## Crystals that contain oxygen compared by volume per atom and density

The table lists the volume per atom and density of 18 crystals that contain oxygen, all calculated with MACE-MPA-0 in MACE 0.3.16.

| crystal | structure | volume per atom (Å³) | density (g/cm³) |
|---|---|---|---|
| AlGaO3 | R-3c | 9.48 | 5.07 |
| ZnBeO2 | P3m1 | 9.62 | 4.59 |
| Ga2O3 | Pbcn | 9.71 | 6.41 |
| SiGe2SnO8 | P2/m | 9.99 | 5.82 |
| Li2SO4 | Cmcm | 10.30 | 2.53 |
| La2LuAl3O9 | P-3m1 | 10.69 | 7.02 |
| LiScO2 | P-6m2 | 11.77 | 2.96 |
| SrAsNO2 | P4/mmm | 11.90 | 5.82 |
| BaCaGe2H4O8 | I-4 | 11.96 | 3.95 |
| Ba2SrV3O9 | P-3m1 | 12.62 | 5.78 |
| SrTaO3 | cubic perovskite | 13.40 | 7.85 |
| KLaScHfO6 | F-43m | 14.11 | 5.85 |
| Cs2NbSbO6 | Fm-3m | 14.53 | 6.59 |
| BSbO3 | P2_1/m | 14.62 | 4.10 |
| Na5Li2AgO4 | C2/m | 14.91 | 2.79 |
| SrWO4 | I4_1/a | 15.44 | 6.01 |
| Na2CdSe2O6 | R-3m | 15.51 | 4.01 |
| Ce2BiO2 | I4/mmm | 21.23 | 8.15 |

The volume per atom is largest for Ce2BiO2 at 21.23 Å³ and smallest for AlGaO3 at 9.48 Å³. In these data, the density does not follow the volume per atom in any clear way. The density of a crystal is its mean atomic mass over its volume per atom. For mass in u and volume in Å³, the factor 1.6605 converts the result to g/cm³. LiScO2 and SrAsNO2 have nearly the same volume per atom, 11.77 Å³ and 11.90 Å³, but clearly different densities, 2.96 g/cm³ and 5.82 g/cm³.